**Crystals that contain boron: calculated effective hole mass and density**

The following table contains calculated effective hole mass and density for 8 crystals that contain boron. All calculations used PBEsol and were run in VASP.

| crystal | hole mass (mₑ) | density (g/cm³) |
|---|---|---|
| Al3Ga2BAs6 (P31m) | 0.18 | 4.472 |
| InBN2 (R3m) | 0.33 | 6.125 |
| BSb (zinc blende) | 0.20 | 6.143 |
| Al3B2As5 (R3m) | 0.24 | 4.150 |
| AlB2AsP2 (I-4m2) | 0.28 | 3.426 |
| AlInBN3 (P2_1) | 0.94 | 5.435 |
| Ga3B2P5 (R3m) | 0.26 | 3.875 |
| Zn3GaBN4 (Cc) | 0.95 | 4.952 |

BSb shows the highest density of all entries, 6.143 g/cm³. At the other end of the range lies AlB2AsP2, with 3.426 g/cm³. For the crystals considered here, knowing the density gives little indication of the effective hole mass. Averaged over the 3 crystals that contain arsenic, the density is 4.016 g/cm³. For the other crystals the average is 5.306 g/cm³.